**Table of density, mean nearest-neighbour distance and formation energy, crystals of space group Pnma that contain silicon**

Below are density, mean nearest-neighbour distance and formation energy of 7 crystals of space group Pnma that contain silicon. The values come from PBEsol calculations run in VASP.

| crystal | density (g/cm³) | mean nearest-neighbour distance (Å) | formation energy (eV/atom) |
|---|---|---|---|
| CaSi2 | 2.473 | 2.6122 | -0.33 |
| BaSi2 | 3.820 | 2.7221 | -0.38 |
| Ba2SiO4 | 5.569 | 1.9256 | -3.07 |
| TiSiGe | 5.571 | 2.6583 | -0.41 |
| MnCoSi | 6.882 | 2.3090 | -0.49 |
| MnRhSi | 7.790 | 2.4066 | -0.58 |
| MnIrSi | 11.268 | 2.4154 | -0.52 |

Of all entries, BaSi2 shows the largest mean nearest-neighbour distance (2.7221 Å) and Ba2SiO4 the smallest (1.9256 Å). The table shows a tendency for mean nearest-neighbour distance to follow formation energy. Crystals with a higher formation energy mostly have a larger mean nearest-neighbour distance. CaSi2 and BaSi2 break the pattern. Formation energy: -0.33 eV/atom for CaSi2, -0.38 eV/atom for BaSi2. Mean nearest-neighbour distance: 2.6122 Å for CaSi2, 2.7221 Å for BaSi2, so the mean nearest-neighbour distance of CaSi2 is smaller. Down the group, mean nearest-neighbour distance rises at each step: MnCoSi 2.3090 Å, MnRhSi 2.4066 Å, MnIrSi 2.4154 Å.